This table contains 14 crystals that contain aluminium. Their effective electron mass, isotopically pure lattice thermal conductivity at 300 K and effective hole mass were computed in the unnamed code with PBEsol.

| crystal | structure | electron mass (mₑ) | lattice thermal conductivity at 300 K, single isotopes (W/(m K)) | hole mass (mₑ) |
|---|---|---|---|---|
| AlN | wurtzite | 0.298 | 309 | 0.64 |
| AlN | rock salt | 0.391 | 76 | 0.58 |
| AlAs | zinc blende | 0.318 | 73 | 0.23 |
| AlGa4P5 | R3m | 0.393 | 56 | 0.23 |
| Al7As6P | R3m | 0.316 | 47 | 0.26 |
| Al6As5P | P3m1 | 0.412 | 41 | 0.31 |
| GaAlAs2 | P-4m2 | 0.071 | 37 | 0.15 |
| AlGa2In2P5 | I-4m2 | 0.138 | 33 | 0.21 |
| Al4Sb3As | Amm2 | 0.111 | 30 | 0.20 |
| AlGa4As2P3 | R3m | 0.101 | 28 | 0.17 |
| AlGa5As2P4 | P3m1 | 0.222 | 24 | 0.20 |
| Al5Sb3P2 | R3m | 0.148 | 21 | 0.23 |
| Al3GaInAs5 | R3m | 0.062 | 19 | 0.16 |
| AlIn4As2P3 | R3m | 0.038 | 17 | 0.09 |

Of all entries, AlN (wurtzite) has the highest isotopically pure lattice thermal conductivity at 300 K, at 309 W/(m K), while AlIn4As2P3 has the lowest, at 17 W/(m K). A tendency is seen for the isotopically pure lattice thermal conductivity at 300 K to rise with the effective hole mass: a larger effective hole mass mostly goes with a higher isotopically pure lattice thermal conductivity at 300 K. Against the trend, a larger effective hole mass is found for Al5Sb3P2 than for GaAlAs2 (0.23 mₑ and 0.15 mₑ), whereas the isotopically pure lattice thermal conductivity at 300 K of Al5Sb3P2 is lower: 21 W/(m K), compared with 37 W/(m K). A deviation of the same kind is observed for Al6As5P relative to AlAs. The effective hole mass of Al6As5P is larger, at 0.31 mₑ against 0.23 mₑ, but a lower isotopically pure lattice thermal conductivity at 300 K is obtained for it (41 W/(m K) against 73 W/(m K)).